**Calculated maximum gap near the Fermi level, defect formation energy and maximum shift of a host atom of aluminium vacancies in crystals that contain arsenic**

Below are the maximum gap near the Fermi level, defect formation energy and maximum shift of a host atom of 9 aluminium vacancies in crystals that contain arsenic. These were computed, not measured. We used PBEsol as run in VASP.

```json
[
  {"crystal": "Al3SbAsP", "crystal structure": "P3m1", "defect": "Al vacancy (next to 3 As and 1 Sb), cell of 23 atoms", "max. gap near the Fermi level (eV)": 0.47, "defect formation energy (eV)": 2.930, "max. shift of a host atom (Å)": 0.54},
  {"crystal": "Al2SbAs", "crystal structure": "P-4m2", "defect": "Al vacancy, cell of 31 atoms", "max. gap near the Fermi level (eV)": 0.25, "defect formation energy (eV)": 2.754, "max. shift of a host atom (Å)": 0.52},
  {"crystal": "Al3InSb2As2", "crystal structure": "Pmm2", "defect": "Al vacancy (site 3 of 3), cell of 31 atoms", "max. gap near the Fermi level (eV)": 0.23, "defect formation energy (eV)": 2.583, "max. shift of a host atom (Å)": 0.51},
  {"crystal": "AlGa2As2P", "crystal structure": "I-4m2", "defect": "Al vacancy, cell of 29 atoms", "max. gap near the Fermi level (eV)": 1.02, "defect formation energy (eV)": 3.675, "max. shift of a host atom (Å)": 0.34},
  {"crystal": "AlGa2As3", "crystal structure": "Imm2", "defect": "Al vacancy, cell of 29 atoms", "max. gap near the Fermi level (eV)": 0.69, "defect formation energy (eV)": 3.528, "max. shift of a host atom (Å)": 0.31},
  {"crystal": "Al5GaAs6", "crystal structure": "Pmm2", "defect": "Al vacancy (site 1 of 3), cell of 23 atoms", "max. gap near the Fermi level (eV)": 0.85, "defect formation energy (eV)": 3.915, "max. shift of a host atom (Å)": 0.29},
  {"crystal": "AlAs", "crystal structure": "I-4m2", "defect": "Al vacancy, −1% biaxial strain in the (001) plane, cell of 31 atoms", "max. gap near the Fermi level (eV)": 1.03, "defect formation energy (eV)": 4.056, "max. shift of a host atom (Å)": 0.28},
  {"crystal": "GaAl3As4", "crystal structure": "Cm", "defect": "Al vacancy (site 3 of 3), cell of 31 atoms", "max. gap near the Fermi level (eV)": 1.13, "defect formation energy (eV)": 3.912, "max. shift of a host atom (Å)": 0.28},
  {"crystal": "Al6InAs2P5", "crystal structure": "Imm2", "defect": "Al vacancy (site 2 of 6), cell of 27 atoms", "max. gap near the Fermi level (eV)": 1.04, "defect formation energy (eV)": 4.912, "max. shift of a host atom (Å)": 0.19}
]
```

A higher defect formation energy generally went with a smaller maximum shift of a host atom. This was a tendency, not a strict rule. Compare the Al vacancy in Al3SbAsP with the Al vacancy in Al3InSb2As2. The defect formation energy of the Al vacancy in Al3SbAsP was 2.930 eV, that of the Al vacancy in Al3InSb2As2 was 2.583 eV. The maximum shift of a host atom came to 0.54 Å and 0.51 Å. So the maximum shift of a host atom of the Al vacancy in Al3SbAsP was larger, against the tendency. The 3 crystals that contain antimony had a mean defect formation energy of 2.756 eV. The others averaged 4.000 eV. The highest defect formation energy belonged to the Al vacancy in Al6InAs2P5. It came to 4.912 eV. The lowest belonged to the Al vacancy in Al3InSb2As2, at 2.583 eV. The defects carried no charge. Their energies assumed atoms were exchanged with the pure elements.